## Calculated values of density and mean nearest-neighbour distance for a set of crystals that contain platinum

We ran PET-MAD-S 1.6 calculations in UPET for 8 crystals that contain platinum, and the table shows the resulting density and mean nearest-neighbour distance. No calculation was needed for the mean atomic mass, because it is set by the formula of each crystal.

| crystal | structure | density (g/cm³) | mean atomic mass (u) | mean nearest-neighbour distance (Å) |
|---|---|---|---|---|
| Pt2WMo | Pm | 18.20 | 167 | 2.7469 |
| PtRu2W | Amm2 | 16.66 | 145 | 2.6628 |
| ZnCuPt2 | Heusler | 15.60 | 130 | 2.6180 |
| PtRhMo6 | P4/mmm | 11.88 | 109 | 2.7750 |
| La2Al3Ga3Pd3Pt | P3m1 | 8.13 | 90 | 2.7068 |
| PtPb3S8 | R-3m | 5.88 | 89 | 2.5178 |
| NiPtSi2 | P4mm | 9.82 | 77 | 2.3518 |
| K2PtF6 | P-3m1 | 4.89 | 43 | 2.1386 |

On the whole, mean atomic mass and mean nearest-neighbour distance rise together here: a higher mean atomic mass usually comes with a larger mean nearest-neighbour distance. An example that goes the other way: the mean atomic mass of PtRu2W (145 u) is higher than that of PtRhMo6 (109 u), and still PtRu2W has a smaller mean nearest-neighbour distance, 2.6628 Å compared with 2.7750 Å. ZnCuPt2 and La2Al3Ga3Pd3Pt also go against the tendency: ZnCuPt2 has the higher mean atomic mass of the two (130 u against 90 u), yet its mean nearest-neighbour distance is smaller (2.6180 Å against 2.7068 Å). The mean nearest-neighbour distance spans from 2.1386 Å for K2PtF6 up to 2.7750 Å for PtRhMo6.